Calculated values (PBE, the unnamed code) of the Young's modulus, transverse speed of sound and mean nearest-neighbour distance are listed for 10 crystals of the Cu3Au type.

| crystal | Young's modulus (GPa) | transverse speed of sound (km/s) | mean nearest-neighbour distance (Å) |
|---|---|---|---|
| TaCo3 | 356 | 3.38 | 2.571 |
| FeNi3 | 251 | 3.38 | 2.506 |
| NbIr3 | 502 | 3.34 | 2.773 |
| HfIr3 | 393 | 2.78 | 2.806 |
| Co3Au | 238 | 2.75 | 2.621 |
| MnZn3 | 118 | 2.49 | 2.695 |
| LaIn3 | 71 | 1.96 | 3.388 |
| AuPd3 | 127 | 1.86 | 2.825 |
| ScIn3 | 57 | 1.77 | 3.210 |
| CoAu3 | 49 | 1.03 | 2.867 |

Transverse speed of sound and mean nearest-neighbour distance mostly run opposite: a higher transverse speed of sound usually means a smaller mean nearest-neighbour distance. This does not hold for NbIr3 and Co3Au. The transverse speed of sound of NbIr3, 3.34 km/s, exceeds the 2.75 km/s of Co3Au, but the mean nearest-neighbour distance of NbIr3 is larger: 2.773 Å against 2.621 Å. Range of the mean nearest-neighbour distance: from 2.506 Å for FeNi3 to 3.388 Å for LaIn3.